# Crystals of space group P-3m1 and their elastic constant C11 and volume per atom

The table below lists elastic constant C11 and volume per atom for 6 crystals of space group P-3m1. All values were calculated with PET-OMAD-S in UPET.

| crystal | C11 (GPa) | volume per atom (Å³) |
|---|---|---|
| HfMo2N3 | 467.77 | 10.4 |
| Ta4W5 | 339.34 | 16.5 |
| Y3Mg2Sn | 98.37 | 25.7 |
| Ba2TiSbS6 | 82.67 | 23.9 |
| CdPb2Se3 | 79.56 | 26.2 |
| CsAu3Se2 | 26.64 | 29.8 |

For volume per atom, CsAu3Se2 is at the top with 29.8 Å³. HfMo2N3 is at the bottom with 10.4 Å³. Crystals with a higher elastic constant C11 mostly have a smaller volume per atom. It is a tendency, not a strict rule. Compare Y3Mg2Sn with Ba2TiSbS6. Y3Mg2Sn has the higher elastic constant C11 of the two, 98.37 GPa against 82.67 GPa. Its volume per atom is still larger, 25.7 Å³ against 23.9 Å³.